**Crystals that contain cadmium compared by band gap and effective electron mass**

Using PBE in Quantum ESPRESSO 7.5, band gap and effective electron mass were calculated for 10 crystals that contain cadmium, and the table gives the results. Only the formula is needed for the mean atomic mass, so this column is not a calculated result.

```
crystal              mean atomic mass (u)  band gap (eV)  electron mass (mₑ)
LiCdAsO4 (I-4)                         37            2.6               0.465
Mg3Zn2CdO6 (Cm)                        34            1.4               0.256
MgCdSn2O6 (Cm)                         47            1.3               0.233
MgZn2CdSn2O8 (Pm)                      45            1.0               0.213
AlGaIn2Cd2O8 (C2/m)                    49            1.2               0.187
Mg2ZnCdSe4 (Pm)                        68            1.5               0.143
Zn4CdSeS4 (R3m)                        58            0.7               0.135
MgZn3Cd2O6 (C222)                      45            0.5               0.126
In2CdS4 (spinel)                       67            1.0               0.106
Zn5CdO6 (Cm)                           45            0.5               0.101
```

In most cases, the band gap is larger where the effective electron mass is larger. Against the trend, the band gap of MgCdSn2O6 (1.3 eV) is smaller than that of Mg2ZnCdSe4 (1.5 eV), even though the effective electron mass of MgCdSn2O6 is larger, 0.233 mₑ against 0.143 mₑ.

For the 7 crystals that contain oxygen, the mean effective electron mass comes to 0.226 mₑ. The other crystals give a mean of 0.128 mₑ. With 0.465 mₑ, LiCdAsO4 has the largest effective electron mass in the table, while Zn5CdO6 has the smallest, 0.101 mₑ.